### Table of formation energy and minimum direct gap for crystals that contain magnesium

Calculations with r2SCAN+rVV10 in the unnamed plane-wave code gave the formation energy and minimum direct gap shown here. The table contains 10 crystals that contain magnesium.

| crystal | structure | formation energy (eV/atom) | minimum direct gap (eV) |
|---|---|---|---|
| MgZn2Te3 | P3m1 | -0.68 | 1.90 |
| MgPbS2 | I4/mcm | -1.06 | 0.30 |
| MgNb2S4 | Pnnm | -1.53 | 1.13 |
| MgHfN2 | P3m1 | -1.62 | 3.66 |
| MgNiO3 | R-3 | -1.80 | 1.75 |
| MgTiGe2O5 | P3m1 | -1.95 | 0.51 |
| MgZnO2 | P-4m2 | -2.26 | 2.48 |
| MgZnO2 | Pmc2_1 | -2.28 | 2.62 |
| Mg3ZnO4 | Pm-3m | -2.67 | 4.32 |
| Ca3MgO4 | P4/mmm | -3.13 | 4.35 |

The largest value of the minimum direct gap is 4.35 eV, for Ca3MgO4. The smallest is 0.30 eV, for MgPbS2. The minimum direct gap and the formation energy tend to move in opposite directions. Where the minimum direct gap is larger, the formation energy is mostly lower. Against the trend, the formation energy of MgZn2Te3 is higher than that of MgTiGe2O5, at -0.68 eV/atom against -1.95 eV/atom. This holds although the minimum direct gap of MgZn2Te3 is larger, at 1.90 eV against 0.51 eV. The comparison of MgHfN2 with MgZnO2 (P-4m2) gives another counterexample. For minimum direct gap, the values are 3.66 eV for MgHfN2 and 2.48 eV for MgZnO2 (P-4m2), so the minimum direct gap of MgHfN2 is larger. For formation energy, the values are -1.62 eV/atom for MgHfN2 and -2.26 eV/atom for MgZnO2 (P-4m2), so the formation energy of MgHfN2 is higher.